# Computed minimum direct gap, electron affinity and ionisation energy for a set of films that contain silver

Below are 6 films that contain silver with their minimum direct gap, electron affinity and ionisation energy. All values were calculated with LDA using GPAW 26.7.0. The crystal structures were relaxed beforehand with r2SCAN.

| crystal | crystal structure | film | minimum direct gap (eV) | electron affinity (eV) | ionisation energy (eV) |
|---|---|---|---|---|---|
| AgCl(001) | rock salt | 16.3 Å | 2.02 | 5.051 | 5.8 |
| AgGaS2(110) | I-42d | 6.1 Å | 1.96 | 4.312 | 6.2 |
| BaAg2SnS4(010) | I222 | 7.1 Å | 1.60 | 4.348 | 6.0 |
| Zn2AgBO4(100) | I-42m | 4.7 Å | 1.09 | 5.516 | 6.6 |
| AgSbSe(010) | Pnma | 6.4 Å | 0.71 | 4.441 | 5.2 |
| Ag4TeSe(010) | Pc | 8.7 Å | 0.53 | 4.578 | 5.1 |

Knowing the electron affinity of a crystal in this table says little about its minimum direct gap. Electron affinity ranges from 4.312 eV for AgGaS2(110) to 5.516 eV for Zn2AgBO4(100).